# Films that contain nitrogen, calculated mean nearest-neighbour distance and surface energy

For 11 films that contain nitrogen, we calculated the mean nearest-neighbour distance and surface energy with PET-OMAD-S, using UPET 0.3.1. The results are collected in the table below.

\begin{tabular}{lrrrr}
\hline
crystal & crystal structure & film & mean nearest-neighbour distance (Å) & surface energy (J/m²) \\
\hline
ZrTi2N3(10-10) & P-3m1 & 5.3 Å & 1.946 & 3.04 \\
TaNb2N3(010) & Cm & 5.9 Å & 2.087 & 2.87 \\
Si2GeN4(010) & P2\_1/m & 4.4 Å & 1.697 & 2.66 \\
Nb2N(10-10) & P-31m & 9.1 Å & 2.089 & 2.60 \\
WMoN2(11-20) & P-6m2 & 5.7 Å & 2.071 & 1.97 \\
WN(11-20) & WC type & 7.2 Å & 2.115 & 1.93 \\
ScAlN2(11-20) & P3m1 & 5.0 Å & 1.891 & 1.66 \\
TiNbN2(001) & I4\_1/amd & 8.6 Å & 2.107 & 1.09 \\
YSc2InN4(100) & I-4m2 & 9.4 Å & 2.211 & 1.02 \\
YScInN3(010) & Imm2 & 7.1 Å & 2.274 & 1.01 \\
In3AsN2(100) & Imm2 & 3.7 Å & 2.154 & 0.65 \\
\hline
\end{tabular}

At the top of the range in surface energy sits ZrTi2N3(10-10) with 3.04 J/m², and at the bottom In3AsN2(100) with 0.65 J/m². As a rule, the surface energy tends to be lower where the mean nearest-neighbour distance is larger. Against the tendency, the surface energy of TaNb2N3(010) is higher than that of ScAlN2(11-20) (2.87 J/m² against 1.66 J/m²), even though TaNb2N3(010) has the larger mean nearest-neighbour distance (2.087 Å against 1.891 Å). The mean surface energy is 0.89 J/m² among the 3 crystals that contain indium and 2.23 J/m² among all others.